**Table of density and volume per atom for crystals that contain sulfur**

The table below holds the density and volume per atom of 13 crystals that contain sulfur. All values were calculated with LDA in SIESTA 5.4.2.

| crystal | density (g/cm³) | volume per atom (Å³) |
|---|---|---|
| NbReS4 (P-6m2) | 6.544 | 17.23 |
| Ti3TaS8 (P-3m1) | 4.645 | 17.31 |
| TaNbMo2S8 (P-6m2) | 5.740 | 17.41 |
| TaMoS4 (P-6m2) | 6.380 | 17.57 |
| Cu2TeS (P4mm) | 6.655 | 17.89 |
| NbVS4 (Cmmm) | 4.199 | 17.93 |
| Ta2PdS6 (C2/m) | 6.782 | 17.97 |
| MoSnS4 (Pmmn) | 4.885 | 19.43 |
| TiSeS (P6_3mc) | 4.487 | 19.60 |
| Nb2Se3S (P3m1) | 6.149 | 20.47 |
| ZrSn2S6 (P-3m1) | 4.464 | 21.54 |
| Ga3InSe2S2 (P3m1) | 4.909 | 23.09 |
| Sn2SeS (Pmc2_1) | 5.862 | 24.68 |

The volume per atom ranges from 17.23 Å³ for NbReS4 to 24.68 Å³ for Sn2SeS. The density does not follow the volume per atom in any clear way here.

In g/cm³, density equals 1.6605 times the mean atomic mass in u over the volume per atom in Å³. The volume per atom hardly separates NbVS4 from Ta2PdS6, at 17.93 Å³ and 17.97 Å³, while the density does, at 4.199 g/cm³ and 6.782 g/cm³.